Using rev-vdW-DF2 in VASP, we obtain the minimum direct gap, volume per atom and density of 15 crystals that contain germanium. The table below lists the results. Unlike the other values, the mean atomic mass follows from the formula and requires no calculation.

| crystal | structure | mean atomic mass (u) | minimum direct gap (eV) | volume per atom (Å³) | density (g/cm³) |
|---|---|---|---|---|---|
| SiGe3O8 | C2/m | 31 | 2.099 | 9.133 | 5.7 |
| Mg2GePbO4 | Cm | 49 | 1.931 | 12.889 | 6.3 |
| GeH4 | P2_12_12_1 | 15 | 5.613 | 13.472 | 1.9 |
| ZrZnGe2O5 | P3m1 | 42 | 0.332 | 15.155 | 4.6 |
| GeF2 | Pnma | 37 | 4.428 | 15.954 | 3.8 |
| GeSn5O6 | P4mm | 64 | 1.389 | 17.306 | 6.1 |
| GeSnS2 | Pma2 | 64 | 0.708 | 23.636 | 4.5 |
| Ge5Sn3TeSe7 | Pm | 87 | 0.570 | 25.596 | 5.7 |
| Ge2Sn2TeSeS2 | Pm | 82 | 0.562 | 25.885 | 5.2 |
| Ge2P2Te5 | P-3m1 | 94 | 0.246 | 26.280 | 5.9 |
| GeSe2 | I-42d | 77 | 1.395 | 27.009 | 4.7 |
| Ge3SnCl8 | P-6m2 | 52 | 2.268 | 28.520 | 3.0 |
| YGe2SbTe5 | P3m1 | 110 | 0.550 | 30.278 | 6.1 |
| InGeTe3 | P-31m | 114 | 0.519 | 31.915 | 5.9 |
| GeBr4 | P-43m | 78 | 1.953 | 35.064 | 3.7 |

The minimum direct gap is largest for GeH4, at 5.613 eV, and smallest for Ge2P2Te5, at 0.246 eV. In most cases, a crystal with a larger minimum direct gap has a lower mean atomic mass. Compared with ZrZnGe2O5, GeBr4 has a larger minimum direct gap, 1.953 eV against 0.332 eV, but a mean atomic mass that is higher, 78 u against 42 u. Of the crystals in the table, 5 contain tellurium. Their mean minimum direct gap is 0.489 eV, that of the others 2.212 eV.